Below are 8 crystals with the diamond structure with their lattice parameter a and density, as calculated using the unnamed plane-wave code with PBE.

| crystal | a (Å) | density (g/cm³) |
|---|---|---|
| Ca | 8.620 | 0.8 |
| Sn | 6.656 | 5.3 |
| Hf | 6.545 | 8.5 |
| Ti | 5.679 | 3.5 |
| Si | 5.470 | 2.3 |
| Cr | 5.095 | 5.2 |
| Mn | 4.952 | 6.0 |
| Be | 4.897 | 1.0 |

Density ranges from 0.8 g/cm³ for Ca up to 8.5 g/cm³ for Hf. In this set, knowing the density of a crystal says little about its lattice parameter a. With a density of 5.3 g/cm³ for Sn and 5.2 g/cm³ for Cr, the two are close in density. Their lattice parameters a, 6.656 Å and 5.095 Å, are not.

Expect slightly larger volumes than measured from PBE, and correspondingly slightly low densities.